Crystals with the fluorite structure: transverse speed of sound, elastic constant C12 and lattice parameter a

Here are transverse speed of sound, elastic constant C12 and lattice parameter a for 14 crystals with the fluorite structure. All values come from PBE calculations run in VASP.

```
crystal  transverse speed of sound (km/s)  C12 (GPa)  a (Å)
SrI2                                  1.3          9   8.07
BaI2                                  1.2         10   8.34
BaCl2                                 1.8         18   7.41
BaF2                                  2.2         38   6.28
LaH2                                  2.6         49   5.66
PbF2                                  1.7         50   5.99
AuBi2                                 0.8         54   7.08
LuH2                                  2.6         63   5.02
TiAl2                                 1.7         66   6.21
PtSn2                                 1.5         71   6.55
NiAs2                                 2.1         86   5.87
CrH2                                  4.4        103   4.11
NiSi2                                 3.2        126   5.44
NbH2                                  3.5        132   4.56
```

On the whole, crystals with a larger lattice parameter a have a lower elastic constant C12, though not every pair follows this. Compare PtSn2 with LaH2: lattice parameter a is 6.55 Å and 5.66 Å, elastic constant C12 is 71 GPa and 49 GPa. So PtSn2 has the larger lattice parameter a but the higher elastic constant C12. Of all crystals in the table, NbH2 has the highest elastic constant C12 (132 GPa) and SrI2 the lowest elastic constant C12 (9 GPa).